# Computed density of states near the Fermi level, distance to the site's neighbours and change in volume per atom for a set of point defects in crystals that contain molybdenum

Listed below are density of states near the Fermi level, distance to the site's neighbours and change in volume per atom for 12 point defects in crystals that contain molybdenum. None of the values is measured, since all come from PBEsol calculations in VASP.

| crystal | crystal structure | defect | DOS within 0.4 eV of the Fermi level (states/eV per atom) | mean distance to neighbours (Å) | change in volume (%) |
|---|---|---|---|---|---|
| NbMoB4 | Pmmm | O-doped, cell of 24 atoms | 0.370 | 1.988 | 1.69 |
| BaMoO3 | Cmmm | 25% Sc, +2% biaxial strain in the (110) plane | 0.277 | 2.091 | 1.26 |
| TiRuMo2N2 | Imm2 | 10% W | 0.562 | 2.094 | 0.13 |
| MoC | WC type | 12.5% Fe | 0.318 | 2.135 | -2.66 |
| RuMo7N8 | P-3m1 | 4.76% Nb | 0.484 | 2.210 | 0.32 |
| Mo5SiB2 | I4/mcm | Ge-doped, cell of 32 atoms | 0.621 | 2.622 | 0.51 |
| TiMoP | Pmn2_1 | 25% W | 0.567 | 2.644 | -0.03 |
| TiMoSi2 | Pmn2_1 | 12.5% Zr | 0.573 | 2.677 | 1.36 |
| TaNbAl12Mo2 | Pmmm | 8.33% Ni | 0.425 | 2.730 | -1.96 |
| Mo3Ge | Pm-3n | 12.5% Al | 0.499 | 2.748 | 0.08 |
| TiMo2 | Fmmm | 12.5% Zr | 0.954 | 2.772 | 1.34 |
| WMoSi4 | P2_1/m | 12.5% Bi | 0.244 | 2.795 | 8.84 |

Across the table, the density of states near the Fermi level is highest for TiMo2 with 12.5% Zr and lowest for WMoSi4 with 12.5% Bi. The two values are 0.954 states/eV per atom and 0.244 states/eV per atom. The table shows no clear relation between the density of states near the Fermi level and the distance to the site's neighbours. The density of states near the Fermi level is almost identical for TiRuMo2N2 with 10% W (0.562 states/eV per atom) and TiMoSi2 with 12.5% Zr (0.573 states/eV per atom). The distance to the site's neighbours, by contrast, is 2.094 Å for TiRuMo2N2 with 10% W and 2.677 Å for TiMoSi2 with 12.5% Zr.